**Calculated band gaps of crystals of space group P2/m**

For 9 crystals of space group P2/m, the table gives the band gaps. These are calculated values, obtained with RPBE in PySCF 2.15.1. Structures were relaxed with PBEsol first, and the properties were then calculated on those fixed structures with a different method. The mean atomic mass in the table is taken from the formula, not from the calculations.

| crystal | mean atomic mass (u) | band gap (eV) |
|---|---|---|
| YSc5N6 | 33.14 | 0.0 |
| TaW2Mo | 161.15 | 0.0 |
| CaSc2Te2Se2 | 77.59 | 0.5 |
| Sc5AlN6 | 27.98 | 0.2 |
| Sc5GaN6 | 31.55 | 0.4 |
| CaY2Te2Se2 | 90.15 | 0.9 |
| CaYScTe2Se2 | 83.87 | 0.6 |
| Sc5InN6 | 35.30 | 0.6 |
| BiSb | 165.37 | 0.0 |

Knowing the mean atomic mass of a crystal here tells you little about its band gap, because the two do not track each other in any clear way.

Not every crystal here has been made, and these calculations cannot tell which ones can be. Some exist only on paper.